The table below lists the mean nearest-neighbour distance, Poisson's ratio and longitudinal speed of sound of 17 crystals of 5 elements, calculated with PET-OMat-S+D3(BJ) in UPET 0.3.1.

| crystal | mean nearest-neighbour distance (Å) | Poisson's ratio | longitudinal speed of sound (km/s) |
|---|---|---|---|
| ScZnCdCuS4 (I-4) | 2.353 | 0.3958 | 4.8 |
| ZnCd8Hg3Se10S2 (P1) | 2.579 | 0.3700 | 3.4 |
| ZnCd4HgSe5S (P1) | 2.544 | 0.3654 | 3.5 |
| Cd3HgTe2SeS (Cm) | 2.638 | 0.3558 | 3.1 |
| Zn3CdTe2SeS (P3m1) | 2.514 | 0.3515 | 3.7 |
| In2Cu2TeSeS2 (P1) | 2.389 | 0.3478 | 4.0 |
| AlGaCuAgTe4 (I-4) | 2.598 | 0.3472 | 3.6 |
| In4Cu4TeSe3S4 (P1) | 2.378 | 0.3446 | 4.0 |
| In4Cu4Te3SeS4 (P1) | 2.396 | 0.3436 | 3.9 |
| Mg2ZnAl3Sb3Te3 (Cm) | 2.673 | 0.3063 | 4.2 |
| Mg4SiGeSn2N8 (P1) | 1.926 | 0.2891 | 7.2 |
| Al3In3Bi3As2P (Cm) | 2.538 | 0.2882 | 3.8 |
| Ga4In4Sb4As3P (P3m1) | 2.534 | 0.2854 | 4.0 |
| AlGaInSbAs2 (Pm) | 2.529 | 0.2803 | 4.4 |
| AlGa2In2AsP4 (Cm) | 2.409 | 0.2728 | 5.3 |
| AlGa3InAsP4 (Cm) | 2.385 | 0.2644 | 5.6 |
| Ga12BiSb2As3P6 (P1) | 2.410 | 0.2628 | 4.7 |

In most cases, a crystal with a higher longitudinal speed of sound has a smaller mean nearest-neighbour distance. Mg2ZnAl3Sb3Te3 and Zn3CdTe2SeS run against this tendency. Mg2ZnAl3Sb3Te3 has the higher longitudinal speed of sound of the two (4.2 km/s against 3.7 km/s), yet its mean nearest-neighbour distance is larger (2.673 Å against 2.514 Å). The largest mean nearest-neighbour distance in the table belongs to Mg2ZnAl3Sb3Te3, at 2.673 Å. The smallest belongs to Mg4SiGeSn2N8, at 1.926 Å.